Grüneisen parameter, volume per atom, Young's modulus and density of crystals of three elements

The values below are calculated with PBEsol in VASP and cover the Grüneisen parameter, volume per atom, Young's modulus and density of 9 crystals of three elements.

\begin{tabular}{lrrrr}
\hline
crystal & Grüneisen parameter at 300 K & volume per atom (Å³) & Young's modulus (GPa) & density (g/cm³) \\
\hline
ScBO3 (R-3c) & 0.88 & 9.98 & 209 & 3.454 \\
PbAs2O6 (P-31m) & 1.03 & 12.78 & 152 & 6.538 \\
Zn4TeO3 (P-43m) & 1.06 & 15.03 & 76 & 6.036 \\
Mg4AuRh3 (Im-3m) & 1.82 & 15.11 & 150 & 8.284 \\
CaCo2Ge2 (I4/mmm) & 1.46 & 15.66 & 167 & 6.431 \\
Ca3Tl2Cd (P-3m1) & 1.50 & 27.47 & 54 & 6.461 \\
CsInSe2 (I4/mcm) & 1.29 & 32.38 & 29 & 5.200 \\
CaPbTe2 (P4/mmm) & 2.18 & 32.62 & 60 & 6.396 \\
AlIn2Sb3 (I-4m2) & 0.56 & 32.75 & 60 & 5.255 \\
\hline
\end{tabular}

Crystals with a larger volume per atom tend to have a lower Young's modulus, although the trend is not strict. CaCo2Ge2 departs from this trend: its volume per atom is larger than that of Zn4TeO3 (15.66 Å³ against 15.03 Å³), yet its Young's modulus is higher (167 GPa against 76 GPa). The Young's modulus separates Zn4TeO3 (76 GPa) clearly from Mg4AuRh3 (150 GPa), even though their values of volume per atom are nearly equal at 15.03 Å³ and 15.11 Å³. Of all crystals listed, ScBO3 shows the highest Young's modulus, at 209 GPa, while CsInSe2 shows the lowest, at 29 GPa.